### Calculated band gap and net spin moment per atom for crystals that contain oxygen

The values of band gap and net spin moment per atom below were calculated, not measured. They cover 7 crystals that contain oxygen and were obtained with LDA+U in SIESTA. Structure relaxation was done separately, with r2SCAN. The mean atomic mass comes directly from the formula, not from the calculations.

| crystal | structure | mean atomic mass (u) | band gap (eV) | net moment per atom (μB) |
|---|---|---|---|---|
| MnCO3 | R-3c | 22.99 | 3.488 | 0.00 |
| TiMnO3 | R3c | 30.16 | 2.179 | 0.00 |
| V2WMoO10 | P-4 | 38.69 | 1.474 | 0.14 |
| BaSrMn2O6 | P-6m2 | 43.08 | 1.548 | 0.60 |
| BaFe2P2O8 | P-1 | 33.77 | 0.285 | 0.62 |
| NbFeO4 | P2/c | 35.46 | 1.624 | 0.83 |
| MnSO4 | Cmcm | 25.17 | 3.220 | 0.83 |

The band gap ranges from 0.285 eV for BaFe2P2O8 to 3.488 eV for MnCO3. Sorting by the band gap roughly sorts the crystals by the mean atomic mass in reverse. BaSrMn2O6 and BaFe2P2O8 go against the tendency. The band gap is larger for BaSrMn2O6, at 1.548 eV against 0.285 eV. Its mean atomic mass is still higher, at 43.08 u against 33.77 u. The 4 crystals that contain manganese have a mean band gap of 2.609 eV. The others average 1.128 eV.